Band gap, electron affinity, ionisation energy and mean nearest-neighbour distance of films with (110) faces

Here are 9 films with (110) faces together with their band gap, electron affinity, ionisation energy and mean nearest-neighbour distance. These values are calculated, not measured: the method is PBEsol+D3(BJ), and the program is SIESTA 5.4.2.

```
crystal       crystal structure                    film  band gap (eV)  electron affinity (eV)  ionisation energy (eV)  mean nearest-neighbour distance (Å)
ZnO(110)              rock salt                  15.1 Å           0.22                     4.7                    4.94                                 2.08
In2SbP(110)                   –   9 Å, P at the surface           0.61                     4.2                    4.82                                 2.64
In2SbAs(110)                  –  9 Å, As at the surface           0.73                     4.0                    4.71                                 2.71
InSb(110)                     –  9 Å, Sb at the surface           0.79                     3.7                    4.48                                 2.82
MgZnO2(110)              P4/mmm                   8.5 Å           1.53                     2.9                    4.40                                 2.10
HgS(110)            zinc blende                   4.2 Å           1.57                     4.0                    5.61                                 2.47
ZnSe(110)           zinc blende                  10.0 Å           2.00                     3.8                    5.82                                 2.42
MgO(110)              rock salt                   9.0 Å           2.06                     2.3                    4.38                                 2.04
CaSO4(110)                F-43m                   6.0 Å           5.40                     2.1                    7.47                                 1.62
```

Now compare band gap with electron affinity. On the whole, the crystals with a larger band gap are the ones whose electron affinity is smaller. Compare HgS(110) and InSb(110). HgS(110) has the larger band gap, 1.57 eV against 0.79 eV. But its electron affinity, 4.0 eV, is larger than the 3.7 eV of InSb(110). ZnSe(110) and MgZnO2(110) also go against the tendency. The band gap of ZnSe(110) is larger (2.00 eV versus 1.53 eV), and still the electron affinity of ZnSe(110), at 3.8 eV, is larger than that of MgZnO2(110), at 2.9 eV.